## Results for crystals of three elements: net spin moments per atom

This table holds calculated net spin moments per atom for 7 crystals of three elements. The method was HLE17, run in VASP. The structures used here come from an earlier relaxation with r2SCAN. The mean atomic mass was worked out from the formula. The calculations did not produce it.

| crystal | mean atomic mass (u) | net moment per atom (μB) |
|---|---|---|
| Ta2CuO6 (Cmmm) | 57.94 | 0.11 |
| TiVO4 (I-4m2) | 27.13 | 0.17 |
| TiV3O8 (C222) | 27.39 | 0.25 |
| Ta2CuO6 (P-42_1m) | 57.94 | 0.11 |
| Ta2CuO6 (P4_2/mnm) | 57.94 | 0.11 |
| Mn2AlCo (F-43m) | 48.95 | 2.07 |
| Ti3VO8 (C222) | 26.88 | 0.08 |

Mn2AlCo has the largest net spin moment per atom in the table, at 2.07 μB. Ti3VO8 has the smallest, at 0.08 μB. The net spin moment per atom and the mean atomic mass are not clearly related here.